The table lists 20 crystals of two elements with their mean nearest-neighbour distance, density of states near the Fermi level and density. All values were calculated with r2SCAN in GPAW.

```
crystal     structure  mean nearest-neighbour distance (Å)  DOS within 0.2 eV of the Fermi level (states/eV per atom)  density (g/cm³)
NbIr             Pmma                               2.7625                                                        0.9             14.8
TaN       zinc blende                               2.0490                                                        0.6             12.2
MgHg3      Cu3Au type                               3.1671                                                        0.3             11.6
TaS         NiAs type                               2.5175                                                        0.6             11.5
ZnNi           P4/mmm                               2.4862                                                        0.3              8.9
Ta3Al5           Pmmm                               2.7617                                                        0.4              8.7
AlMo3           Pm-3n                               2.5480                                                        0.4              8.6
NbMn             R-3m                               2.5840                                                        0.9              8.3
Ga2Pb       CdI2 type                               2.8278                                                        0.4              8.2
Cu2Ge          P4/nmm                               2.4671                                                        0.3              8.1
ZnO         CsCl type                               2.2949                                                        0.0              7.3
Cd2Ge    antifluorite                               2.8211                                                        0.2              7.1
LiAg2          P6/mmm                               2.7270                                                        0.3              7.0
ScCu2          I4/mmm                               2.6636                                                        0.4              6.4
YTe         rock salt                               3.0807                                                        0.6              6.1
Ti2Co    antifluorite                               2.4978                                                        0.9              5.4
Al2Co    antifluorite                               2.4353                                                        0.6              4.2
Al3Ni            Pmmm                               2.6122                                                        0.4              4.2
In2S            Pn-3m                               2.7774                                                        1.0              3.3
Ca3Al           Fm-3m                               3.4395                                                        0.7              2.0
```

NbIr has the highest density in the table, at 14.8 g/cm³. Ca3Al has the lowest density, at 2.0 g/cm³. Sorting by density does not sort by density of states near the Fermi level. In this set they seem unrelated. A near match in density (8.3 g/cm³ for NbMn, 8.2 g/cm³ for Ga2Pb) does not mean a near match in density of states near the Fermi level. Here it is 0.9 states/eV per atom against 0.4 states/eV per atom. Split the table in two. The 3 crystals that contain tantalum have a mean density of 10.8 g/cm³. The others have a mean of 7.1 g/cm³.